## Computed change in volume per atom and distance to the site's neighbours of selected point defects in crystals that contain boron

The change in volume per atom and distance to the site's neighbours shown for the following 7 point defects in crystals that contain boron were obtained by calculation, with BEEF-vdW as the method and VASP as the code.

| crystal | crystal structure | defect | change in volume (%) | mean distance to neighbours (Å) |
|---|---|---|---|---|
| Mo3B2 | P4/mbm | Cr-doped, cell of 30 atoms | −1.22 | 2.595 |
| MoB2 | P6/mmm | 5.56% Nb | 0.30 | 2.429 |
| TiB2 | P6/mmm | 6.25% Nb | 0.53 | 2.405 |
| VB2 | P6/mmm | Ta-doped, cell of 24 atoms | 2.65 | 2.353 |
| Fe2B | I4/mcm | 6.25% Ga | 2.78 | 2.315 |
| GaBAsP | R3m | Si-doped, −1.2% biaxial strain in the (0001) plane, cell of 28 atoms | 0.14 | 2.280 |
| Ru2B3 | P6_3/mmc | Fe-doped, cell of 40 atoms | −0.96 | 2.132 |

Across these entries, the change in volume per atom and the distance to the site's neighbours vary without an evident pattern between them. Among these crystals, Cr-doped Mo3B2 has the largest distance to the site's neighbours (2.595 Å) and Fe-doped Ru2B3 the smallest (2.132 Å).